### Calculated density, net spin moment per atom, degree of spin polarisation near the Fermi level and mean nearest-neighbour distance of crystals of space group I4/mmm

This table contains 9 crystals of space group I4/mmm. Their density, net spin moment per atom, degree of spin polarisation near the Fermi level and mean nearest-neighbour distance were computed in VASP with PBEsol.

<table>
<tr><th>crystal</th><th>density (g/cm³)</th><th>net moment per atom (μB)</th><th>degree of spin polarisation (%)</th><th>mean nearest-neighbour distance (Å)</th></tr>
<tr><td>Fe4CoNi3</td><td>8.86</td><td>1.644</td><td>31</td><td>2.4738</td></tr>
<tr><td>PrNi2B2C</td><td>7.47</td><td>0.348</td><td>72</td><td>1.8596</td></tr>
<tr><td>In2FeF4</td><td>5.27</td><td>0.572</td><td>99</td><td>2.2361</td></tr>
<tr><td>Fe2Si</td><td>7.44</td><td>0.757</td><td>32</td><td>2.3595</td></tr>
<tr><td>TiCo3</td><td>8.28</td><td>0.719</td><td>57</td><td>2.5061</td></tr>
<tr><td>KFe2As2</td><td>5.30</td><td>0.279</td><td>65</td><td>2.5132</td></tr>
<tr><td>SmFe2Pb2</td><td>10.37</td><td>2.134</td><td>72</td><td>2.7700</td></tr>
<tr><td>CsFe2As2</td><td>6.28</td><td>0.303</td><td>66</td><td>2.5631</td></tr>
<tr><td>LaCo2P2</td><td>6.89</td><td>0.168</td><td>36</td><td>2.3708</td></tr>
</table>

For SmFe2Pb2 a density of 10.37 g/cm³ was obtained, the highest in the set, and for In2FeF4 one of 5.27 g/cm³, the lowest. Crystals with a larger net spin moment per atom tend to have a higher density as well. An exception is found in In2FeF4 and LaCo2P2: the net spin moment per atom of In2FeF4 is larger (0.572 μB against 0.168 μB), yet its density is lower (5.27 g/cm³ against 6.89 g/cm³).